## Computed mean nearest-neighbour distance and band gap for a set of crystals that contain magnesium

The data set covers 7 crystals that contain magnesium. For each of them the mean nearest-neighbour distance and band gap were calculated in SIESTA with PW91, and the results are listed in the table.

```
crystal,structure,mean nearest-neighbour distance (Å),band gap (eV)
MgCdTe2,P4/mmm,3.0387,0.000
Mg3Bi2,P-3m1,3.0097,0.000
MgPb2TeSe2,Imm2,2.9405,0.903
MgCdTe2,P3m1,2.8473,1.271
MgSe,rock salt,2.7693,1.826
Mg5Zn3O8,R3m,2.1406,1.996
MgZnGa4O8,F-43m,2.0092,2.580
```

Among the crystals listed, the largest mean nearest-neighbour distance belongs to MgCdTe2 (P4/mmm) (3.0387 Å) and the smallest mean nearest-neighbour distance to MgZnGa4O8 (2.0092 Å). The mean nearest-neighbour distances and band gaps in the table broadly move in opposite directions, so that a crystal with a larger mean nearest-neighbour distance usually has a smaller band gap.